# Elastic constant C44, density, Young's modulus and elastic constant C11 of crystals of four elements

The table holds calculated elastic constant C44, density, Young's modulus and elastic constant C11 for 13 crystals of four elements. The method was PET-MAD-S 1.6, and the program was UPET.

```
crystal      structure  C44 (GPa)  density (g/cm³)  Young's modulus (GPa)  C11 (GPa)
Cs2AuAsCl6      P4/mmm          9            4.302                  33.14      67.12
Be2Cd2HgSe5       P3m1         17            5.767                  51.57      69.95
Zn3HgTe2S2        P3m1         20            5.807                  60.87      84.81
MgZn4Te3Se2      I-4m2         32            5.104                  61.42      86.78
SnPb2TeS2         P3m1         38            6.999                  61.49      77.85
Hf2GeSnC2         P3m1         38            8.578                  98.00     155.26
GaCu2BS4           I-4         62            4.287                 119.73     132.13
Nb2CuAuSi4       P-4m2         84            7.816                 205.19     244.20
LiTa2InN4        I-4m2        105           10.545                 334.27     496.05
ScAl2GaN4        P-42m        127            4.008                 229.62     248.89
Ru2Mo2P3C         P3m1        158            7.893                 285.96     310.27
Ti2V2WC5           R3m        195            7.522                 417.96     470.44
Ta2Nb3VN6         P3m1        211           10.226                 523.29     553.39
```

Of all the crystals, Ta2Nb3VN6 has the highest elastic constant C44. It is 211 GPa. At the other end stands Cs2AuAsCl6, with 9 GPa. There is a trend. A higher elastic constant C44 tends to go with a higher Young's modulus. The trend has exceptions. One is ScAl2GaN4. Its elastic constant C44 is 127 GPa, above the 105 GPa of LiTa2InN4. But its Young's modulus, 229.62 GPa, is lower than the 334.27 GPa of LiTa2InN4. The mean elastic constant C44 is 148 GPa for the 3 crystals that contain nitrogen. For the others it is 65 GPa.